### Density and volume per atom of elemental crystals

Using PBE0 as implemented in VASP, we obtain the density and volume per atom of 8 elemental crystals, shown in the table.

```
crystal  structure  density (g/cm³)  volume per atom (Å³)
Hf             bcc             13.6                  21.8
Pb             fcc             11.3                  30.6
Na             hcp              1.0                  37.8
C          diamond              3.6                   5.6
Sb             hcp              8.0                  25.4
Si        P6_3/mmc              2.3                  20.1
Al             hcp              2.7                  16.7
Sb           Pm-3m              7.3                  27.8
```

Knowing the density of a crystal here says little about its volume per atom. The density equals the mean atomic mass divided by the volume per atom. With the mass in u and the volume in Å³, multiplying by 1.6605 gives the density in g/cm³. Of all crystals listed, Na shows the largest volume per atom, at 37.8 Å³, while C shows the smallest, at 5.6 Å³.